Calculations with PBEsol in SIESTA give the formation energy, elastic constant C44 and elastic constant C11 of the 9 crystals of space group P4/mmm that contain tin collected in the table.

<table>
<tr><th>crystal</th><th>formation energy (eV/atom)</th><th>C44 (GPa)</th><th>C11 (GPa)</th></tr>
<tr><td>SrSn2PbO6</td><td>−1.843</td><td>78.6</td><td>294.1</td></tr>
<tr><td>MgSnS2</td><td>−0.949</td><td>25.9</td><td>111.1</td></tr>
<tr><td>SnPbSO2</td><td>−0.910</td><td>32.5</td><td>236.7</td></tr>
<tr><td>AgPd2Sn</td><td>−0.312</td><td>46.8</td><td>143.4</td></tr>
<tr><td>InCuSn2</td><td>0.224</td><td>14.7</td><td>72.0</td></tr>
<tr><td>AgAu2Sn</td><td>−0.084</td><td>45.0</td><td>131.4</td></tr>
<tr><td>MgSnTe2</td><td>−0.547</td><td>19.0</td><td>89.2</td></tr>
<tr><td>ZnCdSn2O4</td><td>−1.021</td><td>36.9</td><td>203.2</td></tr>
<tr><td>MgSnSe2</td><td>−0.823</td><td>22.4</td><td>100.8</td></tr>
</table>

On the whole, the elastic constant C11 is higher where the elastic constant C44 is higher, though the tendency is not without exceptions. Not every pair fits, however. For AgPd2Sn and SnPbSO2 the elastic constant C44 is 46.8 GPa and 32.5 GPa, and the elastic constant C11 is 143.4 GPa and 236.7 GPa, so the higher elastic constant C44 here goes with the lower elastic constant C11. Along MgSnS2 111.1 GPa, MgSnSe2 100.8 GPa, MgSnTe2 89.2 GPa, where one element moves down its group while the rest stay the same, the elastic constant C11 decreases step by step. Whether all of these crystals can be made is not something calculations of this sort can settle. Some of them exist only on paper.